Below are calculated values of the substitution energy and change in volume per atom for 7 point defects in crystals that contain nitrogen, obtained with SevenNet-l3i5 in SevenNet.

```
crystal    crystal structure                      defect  substitution energy (eV)  change in volume (%)
Sc5InN6                P-3m1   O-doped, cell of 36 atoms                     −2.91                   0.0
GaIn3N4                 P3m1   O-doped, cell of 32 atoms                     −2.48                   0.5
SiGeN2O                   Cm   F-doped, cell of 30 atoms                      0.61                   1.2
AlN                rock salt   O-doped, cell of 32 atoms                     −0.88                   1.7
Sc2AlInN4               P2/m  Sn-doped, cell of 32 atoms                      2.90                   2.3
Hf2TiCN2               P-3m1  Sn-doped, cell of 24 atoms                      5.20                   2.7
Al2InN3                 P3m1  Hg-doped, cell of 36 atoms                      5.77                   2.7
```

Taken as a group, the 3 crystals that contain aluminium average 2.2 % in change in volume per atom, against 1.1 % for all other entries. As a rule, though not in every case, the crystals with a larger change in volume per atom are also those with a higher substitution energy. O-doped AlN and F-doped SiGeN2O go against this tendency: with a change in volume per atom of 1.7 %, O-doped AlN exceeds F-doped SiGeN2O (1.2 %) in this respect, yet its substitution energy, −0.88 eV, is lower than that of F-doped SiGeN2O, 0.61 eV. The defects here carry no charge, and their energies assume exchange of atoms with the pure elements.